## Table of maximum shift of a host atom, density of states near the Fermi level and outward shift of the neighbours for point defects in crystals that contain phosphorus

In the table, 10 point defects in crystals that contain phosphorus are listed together with their maximum shift of a host atom, density of states near the Fermi level and outward shift of the neighbours, obtained from r2SCAN+rVV10 calculations performed in the unnamed code.

```
crystal    crystal structure                                                                 defect  max. shift of a host atom (Å)  DOS within 0.4 eV of the Fermi level (states/eV per atom)  mean outward shift of neighbours (Å)
TaNbAsP                 Imm2                                    Ta-on-Nb antisite, cell of 36 atoms                          0.004                                                      0.191                                -0.003
Co2P                  I4/mmm  Co vacancy, +1.5% biaxial strain in the (001) plane, cell of 23 atoms                          0.049                                                      0.565                                 0.030
MoP                  WC type                                            P vacancy, cell of 35 atoms                          0.059                                                      0.486                                 0.014
LiNi2P2               I4/mmm                                           Ni vacancy, cell of 24 atoms                          0.064                                                      0.494                                -0.048
CaCuP               P6_3/mmc                                           Ca vacancy, cell of 23 atoms                          0.080                                                      0.201                                -0.024
V5P3N               P6_3/mcm                              V vacancy (8-fold site), cell of 35 atoms                          0.096                                                      0.747                                -0.078
SrCaCu2P2              P-3m1                                    Ca-on-Cu antisite, cell of 24 atoms                          0.302                                                      0.301                                 0.117
VCrP2Se8                  C2                             Se vacancy (site 2 of 4), cell of 35 atoms                          0.316                                                      0.167                                 0.004
InBP2                   P3m1                        B-on-P antisite (3-fold site), cell of 36 atoms                          0.339                                                      0.129                                -0.241
Sc7P3                 P6_3mc                             Sc vacancy (site 1 of 3), cell of 39 atoms                          0.365                                                      0.869                                 0.019
```

The maximum shifts of a host atom range from 0.004 Å for the Ta-on-Nb antisite in TaNbAsP to 0.365 Å for the Sc vacancy in Sc7P3. For the crystals listed here, the outward shift of the neighbours and the maximum shift of a host atom appear to be unrelated.